Calculations with PET-OMat-S+D3(BJ) in UPET gave the volume per atom and density of 10 crystals that contain gold shown in the table. Mean atomic mass is derived from the formula, not from the calculations.

| crystal | structure | volume per atom (Å³) | density (g/cm³) | mean atomic mass (u) |
|---|---|---|---|---|
| AlAuSeS | Pmm2 | 20.69 | 6.72 | 83.7 |
| AgAuF4 | I4/mcm | 15.09 | 6.99 | 63.5 |
| InAu4Bi | R3 | 20.38 | 15.09 | 185.3 |
| AlAuSe2 | Pmn2_1 | 23.22 | 6.83 | 95.5 |
| Al2AgAuS4 | P222_1 | 20.67 | 4.89 | 60.9 |
| CsAuBr2Cl | Cm | 32.97 | 5.29 | 105.0 |
| ScAuGe | half-Heusler | 19.95 | 8.73 | 104.9 |
| Au2WS4 | P-42m | 24.26 | 6.90 | 100.9 |
| AuI | P4_2/ncm | 31.28 | 8.60 | 161.9 |
| AgAuS | Cmcm | 19.69 | 9.47 | 112.3 |

The data show a general tendency for density to increase as mean atomic mass increases. One exception: mean atomic mass is 105.0 u for CsAuBr2Cl and 63.5 u for AgAuF4, while density is 5.29 g/cm³ for CsAuBr2Cl and 6.99 g/cm³ for AgAuF4, so the density of CsAuBr2Cl is lower despite its higher mean atomic mass. Volume per atom: 32.97 Å³ for CsAuBr2Cl, 15.09 Å³ for AgAuF4. This difference outweighs the heavier atoms of CsAuBr2Cl, which is therefore the less dense crystal.